## Films with (0001) faces that contain oxygen: calculated ionisation energy, electron affinity and minimum direct gap

What follows is a table of 9 films with (0001) faces that contain oxygen with their ionisation energy, electron affinity and minimum direct gap, each value calculated with LDA in SIESTA. I should add that the structures used here had already been relaxed with PBEsol.

| crystal | crystal structure | film | ionisation energy (eV) | electron affinity (eV) | minimum direct gap (eV) |
|---|---|---|---|---|---|
| MgGeO3(0001) | R-3 | 4.6 Å | 5.14 | 1.6 | 3.7 |
| TiZnO3(0001) | R-3 | 13.8 Å | 6.63 | 3.5 | 3.2 |
| ScInO3(0001) | R-3 | 9.6 Å | 6.79 | 3.8 | 3.0 |
| InCu3O2(0001) | R-3m | 13.0 Å | 4.55 | 4.2 | 0.3 |
| Si7Se2O12(0001) | – | 13 Å, Se at the surface | 6.57 | 4.2 | 2.3 |
| GaInO3(0001) | R-3 | 4.7 Å | 5.64 | 4.2 | 1.5 |
| Si7S2O12(0001) | – | 13 Å, S at the surface | 7.13 | 4.3 | 2.8 |
| Ga2O3(0001) | R-3c | 9.0 Å | 7.24 | 4.4 | 2.9 |
| SiO2(0001) | P3_121 | 9.1 Å | 8.66 | 5.0 | 3.7 |

The ionisation energy and the electron affinity broadly go together here, so that a higher ionisation energy usually comes with a larger electron affinity. An example that does not follow the pattern is TiZnO3(0001), whose ionisation energy of 6.63 eV exceeds the 4.55 eV of InCu3O2(0001), while the electron affinity of TiZnO3(0001) (3.5 eV) is smaller than that of InCu3O2(0001) (4.2 eV). ScInO3(0001) is likewise out of line when set next to Si7Se2O12(0001). It has the higher ionisation energy of the two (6.79 eV, against 6.57 eV for Si7Se2O12(0001)), while its electron affinity of 3.8 eV is smaller than the 4.2 eV found for Si7Se2O12(0001). The largest electron affinity belongs to SiO2(0001) and the smallest electron affinity belongs to MgGeO3(0001), with values of 5.0 eV and 1.6 eV. Averaged over the 3 crystals that contain silicon, the electron affinity is 4.5 eV, compared with 3.6 eV for the rest.